# Mean nearest-neighbour distances of crystals of space group Cm

We calculated mean nearest-neighbour distances for 11 crystals of space group Cm with PBEsol, using VASP, and put the results in the table below. The mean atomic mass follows directly from the chemical formula, so no calculation was needed for it.

```
crystal        mean atomic mass (u)  mean nearest-neighbour distance (Å)
AlGa5P4N2                     43.96                                2.130
Hf2Ti2NbN5                    61.57                                2.137
Al3InO6                       29.18                                1.860
Al2In4Sb2AsP3                 77.05                                2.517
Si2Ge2SnPb                    87.89                                2.481
Na3CuH4O4                     16.71                                1.412
MgCd2O3                       49.52                                2.064
Al2B2SbAsP2                   41.78                                2.135
Hf2NbVN4                      69.61                                2.115
GaIn2Sb3                     110.77                                2.724
Zn3Cd5S8                      63.42                                2.400
```

The largest mean nearest-neighbour distance in the table belongs to GaIn2Sb3, at 2.724 Å, and the smallest to Na3CuH4O4, at 1.412 Å. In most cases, a crystal with a higher mean atomic mass also has a larger mean nearest-neighbour distance. MgCd2O3 and Al2B2SbAsP2 don't follow the trend. The mean atomic mass of MgCd2O3 is 49.52 u, that of Al2B2SbAsP2 41.78 u, yet MgCd2O3 has the smaller mean nearest-neighbour distance: 2.064 Å against 2.135 Å.

One caveat: whether all of these crystals can be made is not something this kind of calculation shows, and some exist only on paper.